# Poisson's ratio and density of crystals that contain nitrogen

Using MACE with MACE-MPA-0, we computed the Poisson's ratio and density of 11 crystals that contain nitrogen. The table summarizes the results.

| crystal | Poisson's ratio | density (g/cm³) |
|---|---|---|
| ZrSiN2O (Cc) | 0.3550 | 3.47 |
| ScAlGa2N4 (R3m) | 0.2727 | 5.65 |
| TiVN2 (P-3m1) | 0.2971 | 5.67 |
| ScGa3In2N6 (Cm) | 0.2905 | 5.79 |
| YZrN2 (R-3m) | 0.2235 | 6.47 |
| ZrCrCN (Cm) | 0.2833 | 6.81 |
| YInN2 (P4/mmm) | 0.2441 | 6.87 |
| ZrTiMo2N4 (P3m1) | 0.2991 | 7.62 |
| HfNb3N4 (Pm-3m) | 0.3941 | 9.49 |
| Nb3WC2N2 (Pm) | 0.3392 | 9.73 |
| WMo2N3 (C2/m) | 0.2836 | 11.64 |

The highest density in the table belongs to WMo2N3 (11.64 g/cm³), the lowest to ZrSiN2O (3.47 g/cm³). Within this set, Poisson's ratio and density appear unrelated. Compare ZrCrCN and WMo2N3. Their Poisson's ratios are close, 0.2833 and 0.2836, yet their densities are 6.81 g/cm³ and 11.64 g/cm³.